For 19 films that contain gallium, the surface energy, ionisation energy and band gap were calculated with PBE. The calculations were run in Quantum ESPRESSO, and the results are collected in the table.

```
crystal             crystal structure    film  surface energy (J/m²)  ionisation energy (eV)  band gap (eV)
ScGaO3(001)                      C2/m  17.6 Å                    1.4                    6.54            2.5
Cs2GaAgF6(110)                  Fm-3m  12.7 Å                    0.3                    6.41            2.7
GaInP2(100)                    Pmn2_1   4.0 Å                    0.4                    5.69            2.0
Ga2InP3(110)                   Cmc2_1   3.9 Å                    0.5                    5.65            2.1
Al3Ga2SbAs4(11-20)                R3m   4.1 Å                    0.5                    5.34            1.7
Al4GaSb2As3(11-20)                R3m   4.2 Å                    0.5                    5.33            1.6
GaIn2As2N(100)                   Imm2   3.9 Å                    0.3                    5.29            1.5
Ga5SbAs2P2(11-20)                 R3m   4.1 Å                    0.4                    5.28            1.5
Ga6AsP5(100)                       C2  11.8 Å                    0.7                    5.23            1.1
Ga4SbAs2P(010)                     Cm   4.1 Å                    0.4                    5.18            1.4
AlGa2As2P(010)                   Imm2  12.0 Å                    0.6                    5.14            1.0
Ga2SbP(100)                    Pmn2_1   8.3 Å                    0.4                    5.09            1.3
Al3Ga2Sb4As(100)                 Imm2   4.3 Å                    0.4                    4.97            0.8
GaIn2As3(11-20)                  P3m1   6.4 Å                    0.5                    4.95            0.5
Ga5SbAs4(11-20)                   R3m   6.2 Å                    0.5                    4.92            0.3
GaInSbP(11-20)                    R3m   6.4 Å                    0.3                    4.88            0.2
Al2Ga2C3(11-20)                  R-3m   8.4 Å                    1.5                    4.77            0.9
Ga3Sb2As(11-20)                  P3m1   6.4 Å                    0.5                    4.73            0.2
Al2Ga3Sb5(100)                  I-4m2   8.8 Å                    0.5                    4.67            0.6
```

A tendency can be seen for the ionisation energy to be higher in crystals whose band gap is larger. An exception is found for Al2Ga2C3(11-20) and GaIn2As3(11-20): the band gap of Al2Ga2C3(11-20) is larger (0.9 eV against 0.5 eV), yet its ionisation energy is lower (4.77 eV against 4.95 eV).